This entry collects the density and volume per atom of 10 crystals of the Cu3Au type. The values are results of PBEsol calculations performed with the unnamed plane-wave code. The values of mean atomic mass are taken from the formula of each crystal and were not calculated.

| crystal | mean atomic mass (u) | density (g/cm³) | volume per atom (Å³) |
|---|---|---|---|
| Cu3Pd | 74.26 | 10.10 | 12.21 |
| TiSi3 | 33.03 | 3.99 | 13.74 |
| MnPt3 | 160.04 | 18.29 | 14.53 |
| AlPt3 | 153.06 | 17.48 | 14.54 |
| CrMo3 | 84.96 | 9.67 | 14.59 |
| SrCo3 | 66.10 | 7.34 | 14.95 |
| CoGe3 | 69.21 | 7.59 | 15.13 |
| HfSi3 | 65.69 | 7.19 | 15.18 |
| CuAu3 | 163.61 | 17.32 | 15.69 |
| EuRe3 | 177.65 | 17.58 | 16.78 |

A tendency is apparent: the mean atomic mass is mostly higher in those crystals where the density is higher. The tendency does not hold for Cu3Pd and CrMo3. With a density of 10.10 g/cm³, Cu3Pd lies above CrMo3 at 9.67 g/cm³, yet the mean atomic mass of Cu3Pd is lower, with 74.26 u against 84.96 u. Although its atoms are heavier, CrMo3 is the less dense of the two, because they take up more room: 14.59 Å³ per atom against 12.21 Å³ for Cu3Pd.